**Data brief: mean nearest-neighbour distance, density and maximum zone-centre phonon frequency without LO shift of crystals of space group R3m**

Calculations with MACE-MPA-0 in MACE gave the mean nearest-neighbour distance, density and maximum zone-centre phonon frequency without LO shift of 13 crystals of space group R3m, which are listed in the table.

| crystal | mean nearest-neighbour distance (Å) | density (g/cm³) | max. phonon at Γ, no LO shift (cm⁻¹) |
|---|---|---|---|
| CsLuBr2Cl2 | 2.87 | 4.4 | 235.11 |
| Y2Ni3AsCl | 2.50 | 6.1 | 238.74 |
| Pb5TeSeS3 | 3.07 | 7.6 | 240.37 |
| V2Ga2CoRe3 | 2.55 | 13.0 | 241.98 |
| Mg2BiCl | 2.65 | 4.3 | 248.79 |
| Al3CuAg | 2.69 | 5.3 | 272.89 |
| TaNb2AlCo8 | 2.48 | 9.6 | 334.75 |
| AgSbS2 | 2.50 | 4.6 | 337.63 |
| Ga5As2P3 | 2.41 | 4.5 | 356.49 |
| Mg4CdS5 | 2.48 | 2.6 | 393.46 |
| BaAlInO4 | 2.06 | 5.5 | 722.00 |
| Li2ZrAlBO6 | 1.72 | 2.8 | 1084.98 |
| Si3SnO8 | 1.64 | 2.3 | 1195.88 |

Crystals with a higher maximum zone-centre phonon frequency without LO shift mostly had a smaller mean nearest-neighbour distance. Al3CuAg and Y2Ni3AsCl went against this tendency. Al3CuAg had the higher maximum zone-centre phonon frequency without LO shift (272.89 cm⁻¹ against 238.74 cm⁻¹), yet its mean nearest-neighbour distance (2.69 Å) was larger than that of Y2Ni3AsCl (2.50 Å). The largest mean nearest-neighbour distance in the table belonged to Pb5TeSeS3 (3.07 Å), the smallest to Si3SnO8 (1.64 Å).